Here are 7 films with (11-20) faces. For each one the table gives the density of states near the Fermi level, band gap, work function and surface energy. These are calculated values, from PBE runs in Quantum ESPRESSO.

| crystal | crystal structure | film | DOS within 0.2 eV of the Fermi level (states/eV per atom) | band gap (eV) | work function (eV) | surface energy (J/m²) |
|---|---|---|---|---|---|---|
| Si2GeC(11-20) | R3m | 5.2 Å | 0.329 | 0.000 | 4.8 | 0.639 |
| FeCo(11-20) | R-3m | 3.8 Å | 1.115 | 0.000 | 4.2 | 2.331 |
| W6Mo(11-20) | R-3 | 6.0 Å | 1.059 | 0.000 | 4.5 | 3.617 |
| GaIr2Pb(11-20) | P-6m2 | 7.9 Å | 0.856 | 0.000 | 4.8 | 1.166 |
| WMoN2(11-20) | P3m1 | 7.3 Å | 0.474 | 0.000 | 4.2 | 1.252 |
| ZnCuSeS(11-20) | P3m1 | 7.6 Å | 0.478 | 0.000 | 5.7 | 0.376 |
| TaVC(11-20) | P3m1 | 4.5 Å | 0.926 | 0.000 | 3.7 | 3.291 |

The highest surface energy belongs to W6Mo(11-20), with 3.617 J/m². The lowest surface energy belongs to ZnCuSeS(11-20), with 0.376 J/m². On the whole, a crystal with a higher surface energy has a smaller work function. This is a tendency, not a law. Compare W6Mo(11-20) and FeCo(11-20). W6Mo(11-20) has the higher surface energy, 3.617 J/m² against 2.331 J/m². But its work function, 4.5 eV, is larger than the 4.2 eV of FeCo(11-20).